### Films that contain palladium: net spin moment per atom, density of states near the Fermi level and work function

Calculations with LDA in Quantum ESPRESSO give the net spin moment per atom, density of states near the Fermi level and work function of the 7 films that contain palladium shown in the table.

```
crystal         crystal structure    film  net moment per atom (μB)  DOS within 0.2 eV of the Fermi level (states/eV per atom)  work function (eV)
Co2Pd(11-20)            CdI2 type   5.1 Å                      1.30                                                       1.03               4.857
Ni5Pd2(100)                  C2/m   8.3 Å                      0.59                                                       1.75               5.184
MnPdGe(10-10)               P-62m  16.0 Å                      1.10                                                       0.44               4.808
CoNi2Pd3(100)                C2/m  19.2 Å                      0.72                                                       1.31               5.401
NiPd(10-10)                  R-3m   6.1 Å                      0.55                                                       1.65               5.347
Fe3CoNiPd(010)               Amm2   3.6 Å                      1.91                                                       1.18               5.008
Co3Pd4(100)                  C2/m   5.2 Å                      1.06                                                       1.24               5.094
```

Among these crystals the net spin moment per atom is largest for Fe3CoNiPd(010) (1.91 μB) and smallest for NiPd(10-10) (0.55 μB). The net spin moment per atom broadly runs against the density of states near the Fermi level: crystals whose density of states near the Fermi level is higher mostly have a smaller net spin moment per atom. Although the density of states near the Fermi level of Fe3CoNiPd(010) is higher than that of MnPdGe(10-10) (1.18 states/eV per atom against 0.44 states/eV per atom), its net spin moment per atom is larger (1.91 μB against 1.10 μB). Crystals that contain cobalt, 4 in number, average a net spin moment per atom of 1.25 μB, the others 0.75 μB.